## Calculated outward shift of the neighbours, maximum shift of a host atom and maximum gap near the Fermi level of oxygen vacancies

The table below lists the outward shift of the neighbours, maximum shift of a host atom and maximum gap near the Fermi level of 11 oxygen vacancies, all of which were calculated with PBEsol in Quantum ESPRESSO 7.5.

```
crystal    crystal structure                                                                defect  mean outward shift of neighbours (Å)  max. shift of a host atom (Å)  max. gap near the Fermi level (eV)
Ta3NbO10                  Pm                            O vacancy (site 7 of 10), cell of 27 atoms                                  1.12                           1.12                               2.561
Y2O3                   P-3m1                             O vacancy (6-fold site), cell of 29 atoms                                  0.05                           0.06                               2.462
PbGeO3      cubic perovskite                                           O vacancy, cell of 39 atoms                                  0.04                           0.25                               0.916
LaYNb2O8                  C2                             O vacancy (site 1 of 4), cell of 23 atoms                                  0.03                           0.18                               2.559
ZrTiPb2O6               Pmm2                            O vacancy (next to 2 Zr), cell of 29 atoms                                  0.02                           0.16                               1.347
LaAlO3                  Imma                             O vacancy (site 1 of 2), cell of 39 atoms                                  0.00                           0.09                               2.210
AlGa2InO6                 Cm             O vacancy (next to 2 Al, 1 Ga and 1 In), cell of 29 atoms                                 −0.02                           0.32                               2.042
MgZnRh4O8              F-43m                   O vacancy (next to 3 Rh and 1 Zn), cell of 27 atoms                                 −0.19                           0.43                               0.641
Zr2SiGeO8                I-4                            O vacancy (next to 1 Si), cell of 23 atoms                                 −0.19                           0.19                               2.032
In2MoO6                P-31m                                           O vacancy, cell of 26 atoms                                 −0.25                           0.63                               1.302
Ag2O                P4_2/nnm  O vacancy, +1.5% biaxial strain in the (001) plane, cell of 23 atoms                                 −0.36                           0.36                               0.726
```

- Crystals with a larger outward shift of the neighbours tend to have a larger maximum gap near the Fermi level as well, although this is a general tendency and not a strict rule.
- One exception can be seen when comparing the O vacancy in PbGeO3 with the O vacancy in AlGa2InO6. Although the O vacancy in PbGeO3 has the larger outward shift of the neighbours (0.04 Å against −0.02 Å), its maximum gap near the Fermi level of 0.916 eV is smaller than that of the O vacancy in AlGa2InO6, which is 2.042 eV.
- At 2.561 eV, the maximum gap near the Fermi level of the O vacancy in Ta3NbO10 is the largest in the table, whereas the O vacancy in MgZnRh4O8 has the smallest maximum gap near the Fermi level, with 0.641 eV.